Net spin moments per atom of crystals that contain manganese

This table lists the net spin moments per atom of 7 crystals that contain manganese. The values were calculated with r2SCAN in VASP. The structures used here come from an earlier relaxation with PBE+U. Unlike the other values, the mean atomic mass is not a result of the calculations. It is taken from the formula.

| crystal | structure | net moment per atom (μB) | mean atomic mass (u) |
|---|---|---|---|
| CsMnInF6 | Imma | 0.000 | 46.30 |
| Cs2V4MnO13 | I4mm | 0.150 | 36.63 |
| Na4MnFe3O8 | P2/m | 0.062 | 27.65 |
| LaMn7O12 | C2/m | 1.400 | 35.77 |
| Mn4PtO5 | P2/m | 0.021 | 49.48 |
| Sr4MnFeO6 | Cc | 0.083 | 46.44 |
| K2Mn2Ge2O7 | P-31m | 0.000 | 34.26 |

I could not find a clear trend between the net spin moment per atom and the mean atomic mass in this table. Some of these crystals exist only on paper. Calculations like ours cannot show whether all of them can be made.